**Data for films that contain silver: ionisation energy, band gap and electron affinity**

Listed below are 9 films that contain silver with their ionisation energy, band gap and electron affinity. All values were computed with PBE0@PBE using GPAW. The geometries were taken from a prior relaxation with PBE.

```
crystal         crystal structure                     film  ionisation energy (eV)  band gap (eV)  electron affinity (eV)
AgPS3(110)                   C2/m                   22.6 Å                   6.833           3.30                     3.5
AgBiAsI(11-20)               P3m1                    8.5 Å                   5.851           1.70                     4.2
Li2AgBr3(010)                C2/m                    6.0 Å                   7.437           4.79                     2.6
AgCl(001)               rock salt                    8.4 Å                   7.134           3.38                     3.8
AlAgSeS(010)                   Cc                    8.3 Å                   6.907           3.49                     3.4
AgGaS2(110)                 I-42d                    4.1 Å                   7.547           4.28                     3.3
K3Ag2Cl5(110)                   –  11 Å, Ag at the surface                   8.458           4.46                     4.0
LiAgSi4N6(110)                  –   9 Å, Ag at the surface                   6.083           4.01                     2.1
AgBiS2(11-20)                R-3m                    8.1 Å                   5.678           2.35                     3.3
```

K3Ag2Cl5(110) has the highest ionisation energy in the table, 8.458 eV. The lowest is that of AgBiS2(11-20), 5.678 eV. The table shows a broad positive relation between band gap and ionisation energy: a larger band gap usually accompanies a higher ionisation energy. A deviation: LiAgSi4N6(110) has band gap 4.01 eV and ionisation energy 6.083 eV, while AgCl(001) has band gap 3.38 eV and ionisation energy 7.134 eV. Although the band gap of LiAgSi4N6(110) is larger, its ionisation energy is lower.